# Crystals that contain gallium compared by densities of states near the Fermi level

For 6 crystals that contain gallium we have calculated the densities of states near the Fermi level with vdW-DF-cx, using Quantum ESPRESSO 7.5, and the results are collected in the following table. Before these calculations were made, the crystal structures had been relaxed with a different method, PBE. The mean atomic mass listed in the table follows from the formula of each crystal and does not depend on the calculations.

| crystal | structure | mean atomic mass (u) | DOS within 0.2 eV of the Fermi level (states/eV per atom) |
|---|---|---|---|
| GaInAsN | Pmm2 | 68.37 | 0.24 |
| Mg2GaPt | F-43m | 78.35 | 0.27 |
| Zn2GaPt | F-43m | 98.89 | 0.32 |
| GaAg2Pt | F-43m | 120.14 | 0.34 |
| Li2GaPt | F-43m | 69.67 | 0.35 |
| GaNi2As | Pmc2_1 | 65.51 | 0.38 |

Of the crystals in the table, GaNi2As has the highest density of states near the Fermi level, 0.38 states/eV per atom, and GaInAsN the lowest, 0.24 states/eV per atom. The density of states near the Fermi level does not appear to follow the mean atomic mass in any clear way across this table. Compare GaInAsN with Li2GaPt: their mean atomic mass is almost the same, 68.37 u against 69.67 u, while their density of states near the Fermi level stands well apart, 0.24 states/eV per atom against 0.35 states/eV per atom.